Below are 6 tellurium-doped crystals with their substitution energy, change in volume per atom and distance to the site's neighbours. All values come from MACE-MPA-0 calculations run in MACE.

```
crystal   crystal structure                                                             defect  substitution energy (eV)  change in volume (%)  mean distance to neighbours (Å)
CaCdBiF              P4/nmm                                         Te-doped, cell of 32 atoms                     −0.84                −0.261                            3.165
In3SbAs2              I-4m2                                         Te-doped, cell of 30 atoms                     −0.20                 0.565                            2.934
CaZn2P2               P-3m1                                         Te-doped, cell of 30 atoms                      0.35                 2.850                            2.787
GaAs                  I-4m2  Te-doped, −3% biaxial strain in the (001) plane, cell of 32 atoms                      0.40                 0.924                            2.674
GaP             zinc blende                                         Te-doped, cell of 32 atoms                      0.41                 2.207                            2.672
Ni2SeS                P-6m2                                         Te-doped, cell of 36 atoms                      0.33                 2.005                            2.593
```

Te-doped CaZn2P2 has the largest change in volume per atom, at 2.850 %. Te-doped CaCdBiF has the smallest, at −0.261 %. There is a general tendency for the substitution energy to be higher in crystals where the change in volume per atom is larger. The tendency does not hold for Te-doped CaZn2P2 and Te-doped GaAs. With a change in volume per atom of 2.850 % against 0.924 %, Te-doped CaZn2P2 still has a substitution energy of 0.35 eV, which is lower than the 0.40 eV of Te-doped GaAs.